For 8 crystals of space group P312 that contain oxygen we list here the elastic constant C44, lattice parameter c and density, which were obtained from calculations with MACE-MPA-0, carried out in MACE. Unlike the other columns, the mean atomic mass requires no calculation of this kind, since it is fixed by the formula alone.

```
crystal    mean atomic mass (u)  C44 (GPa)   c (Å)  density (g/cm³)
InAg5BiO6                    74      10.93  6.4508            7.936
InAg5SbO6                    67      17.05  6.5910            7.592
NbPbAsO6                     52      30.12  5.4512            6.060
CaMoSnO6                     39      34.71  5.0238            4.650
PbSbAsO6                     56      35.89  5.5357            6.463
PbSbPO6                      51      38.18  5.5099            6.290
LuTiSO6                      39      70.17  4.7797            6.001
LuTiSeO6                     44      73.50  4.8571            6.113
```

A tendency can be seen between the two properties, in that a higher elastic constant C44 usually comes with a smaller lattice parameter c. Compare PbSbAsO6 and NbPbAsO6. Although the elastic constant C44 of PbSbAsO6 is higher (35.89 GPa against 30.12 GPa), its lattice parameter c (5.5357 Å) is larger than the 5.4512 Å of NbPbAsO6. Among these crystals the elastic constant C44 is highest for LuTiSeO6, at 73.50 GPa, and lowest for InAg5BiO6, at 10.93 GPa.